Computed density, maximum zone-centre phonon frequency without LO shift, bulk modulus and Poisson's ratio of crystals of space group P4mm that contain oxygen

The table below lists density, maximum zone-centre phonon frequency without LO shift, bulk modulus and Poisson's ratio for 9 crystals of space group P4mm that contain oxygen, all calculated with MACE-MPA-0+D3(BJ) in MACE 0.3.16.

| crystal | density (g/cm³) | max. phonon at Γ, no LO shift (cm⁻¹) | bulk modulus (GPa) | Poisson's ratio |
|---|---|---|---|---|
| Cu2Bi2SeSO2 | 8.73 | 416 | 92 | 0.335 |
| ZnPb3O4 | 8.48 | 479 | 36 | 0.302 |
| Bi2IBrO2 | 8.26 | 454 | 29 | 0.187 |
| TlSbO2 | 7.53 | 426 | 22 | 0.269 |
| MgPbO2 | 6.44 | 556 | 46 | 0.304 |
| MgSn5O6 | 5.53 | 621 | 51 | 0.332 |
| Cs3TaNb2O9 | 5.39 | 835 | 63 | 0.367 |
| MgSn3O4 | 5.22 | 613 | 48 | 0.332 |
| BaCaTi2O6 | 4.94 | 762 | 126 | 0.315 |

For most of these crystals, a higher density goes along with a lower maximum zone-centre phonon frequency without LO shift. Look at ZnPb3O4 and TlSbO2 to see that the rule is not strict: ZnPb3O4 has a higher density (8.48 g/cm³ against 7.53 g/cm³), but a higher maximum zone-centre phonon frequency without LO shift (479 cm⁻¹ against 426 cm⁻¹). The maximum zone-centre phonon frequency without LO shift runs from 416 cm⁻¹ for Cu2Bi2SeSO2 up to 835 cm⁻¹ for Cs3TaNb2O9.